### Volume per atom and density across crystals that contain indium

Using MACE with MACE-MPA-0, we obtained the volume per atom and density of 15 crystals that contain indium, listed in the table below. The mean atomic mass is not a result of the calculations. It follows directly from the formula.

| crystal | mean atomic mass (u) | volume per atom (Å³) | density (g/cm³) |
|---|---|---|---|
| Al2In2As3P (Pm) | 67.42 | 25.597 | 4.374 |
| Y6GaInN8 (C2/m) | 51.88 | 13.932 | 6.183 |
| InBN2 (Pmmn) | 38.41 | 12.642 | 5.045 |
| Al2Ga3InSb6 (P3m1) | 92.38 | 30.836 | 4.974 |
| Al4GaIn3O12 (R3) | 35.70 | 10.280 | 5.767 |
| AlGa4In3Sb8 (Cm) | 101.53 | 32.088 | 5.254 |
| YScIn2N4 (P2/m) | 52.44 | 13.075 | 6.660 |
| AlGa3In4P8 (P3m1) | 58.95 | 23.711 | 4.128 |
| Ga4InN5 (R-3m) | 46.37 | 10.341 | 7.447 |
| Y3ScGaInN6 (Cm) | 48.35 | 13.137 | 6.112 |
| ScInS3 (P6_3/mmc) | 51.19 | 23.449 | 3.625 |
| In2SbAs (R-3m) | 106.58 | 26.050 | 6.794 |
| In3AgSb2Se2 (P-4m2) | 106.72 | 32.619 | 5.433 |
| GaIn3As4 (Pmm2) | 89.23 | 28.232 | 5.248 |
| In2CdTe4 (I-4) | 121.78 | 37.135 | 5.446 |

The volume per atom spans from 10.280 Å³ for Al4GaIn3O12 to 37.135 Å³ for In2CdTe4. The volume per atom and the mean atomic mass tend to move together. Where the volume per atom is larger, the mean atomic mass is mostly higher too. Al2Ga3InSb6 and In2SbAs go against this tendency. Al2Ga3InSb6 has the larger volume per atom (30.836 Å³ against 26.050 Å³), yet its mean atomic mass, 92.38 u, is lower than that of In2SbAs, 106.58 u. ScInS3 and YScIn2N4 do not follow the tendency either. ScInS3 reaches the larger volume per atom of the two (23.449 Å³ against 13.075 Å³), yet its mean atomic mass (51.19 u) is lower than that of YScIn2N4 (52.44 u). Averaged over the 5 crystals that contain nitrogen, the volume per atom is 12.625 Å³. The remaining crystals average 27.000 Å³.